Here we have calculated the surface energy and mean nearest-neighbour distance for 11 films with (11-20) faces, using PET-MAD-S 1.6 as the method and UPET as the program, and collected the results in a table.

```
crystal,crystal structure,film,surface energy (J/m²),mean nearest-neighbour distance (Å)
Mo2N(11-20),R-3m,4.3 Å,3.0,1.9518
ZrHfCN(11-20),P3m1,8.0 Å,3.0,2.1850
MgSiN2(11-20),R-3m,7.1 Å,2.7,1.8879
WMoN2(11-20),P-6m2,8.5 Å,2.0,2.1093
Al2GaIn2P5(11-20),R3m,6.0 Å,0.9,2.3724
BaCaGa4P4(11-20),P-3m1,7.9 Å,0.8,2.4512
Al3Ga2As5(11-20),R3m,8.1 Å,0.8,2.4322
AlIn3P4(11-20),P3m1,4.1 Å,0.6,2.4184
GeTe(11-20),R3m,6.3 Å,0.4,2.6780
SnPbTeSe(11-20),R3m,8.8 Å,0.2,2.8582
InBSb2(11-20),P3m1,6.1 Å,0.2,2.2931
```

The mean surface energy is 2.7 J/m² for the 4 crystals that contain nitrogen and 0.6 J/m² for the crystals that remain. There is a clear inverse trend between the mean nearest-neighbour distance and the surface energy. On the whole, the crystals with a larger mean nearest-neighbour distance show a lower surface energy. An exception can be found in BaCaGa4P4(11-20) and InBSb2(11-20). With 2.4512 Å, BaCaGa4P4(11-20) has a larger mean nearest-neighbour distance than InBSb2(11-20) with 2.2931 Å, yet its surface energy (0.8 J/m²) is higher than the surface energy of InBSb2(11-20) (0.2 J/m²).